The following table contains calculated electron affinity and minimum direct gap for 11 films that contain sulfur. All calculations used TPSS and were run in VASP 6.6.1. The atomic positions and cell parameters used were those obtained from a previous r2SCAN relaxation.

| crystal | crystal structure | film | electron affinity (eV) | minimum direct gap (eV) |
|---|---|---|---|---|
| Pb5Se2S3(010) | Immm | 9.2 Å | 3.47 | 0.999 |
| Pb2SeS(100) | P4/nmm | 6.4 Å | 3.74 | 1.175 |
| Cd3SeS2(010) | Imm2 | 12.6 Å | 4.34 | 1.450 |
| CdPbTeS(11-20) | R3m | 8.4 Å | 3.56 | 1.771 |
| K2S(111) | antifluorite | 4.2 Å | 1.02 | 2.234 |
| CdPb2S3(100) | Immm | 4.0 Å | 2.81 | 2.244 |
| Mg2SeS(100) | Pmmn | 3.8 Å | 3.16 | 2.275 |
| Zn3SeS2(11-20) | P3m1 | 5.8 Å | 3.46 | 2.521 |
| ThSO(100) | P4/nmm | 5.9 Å | 2.75 | 2.562 |
| BeS(10-10) | wurtzite | 17.7 Å | 2.79 | 4.255 |
| CsCSN(100) | Pnma | 4.1 Å | 1.39 | 4.486 |

The electron affinity ranges from 1.02 eV for K2S(111) to 4.34 eV for Cd3SeS2(010). The minimum direct gap and the electron affinity are inversely correlated in this set: a larger minimum direct gap is mostly accompanied by a smaller electron affinity.

Zn3SeS2(11-20) and K2S(111) depart from this trend: Zn3SeS2(11-20) has the larger minimum direct gap (2.521 eV against 2.234 eV), yet its electron affinity is larger (3.46 eV against 1.02 eV). With a minimum direct gap of 2.234 eV for K2S(111) and 2.275 eV for Mg2SeS(100), the two crystals are almost equal in this respect, but the electron affinity is 1.02 eV for K2S(111) and 3.16 eV for Mg2SeS(100).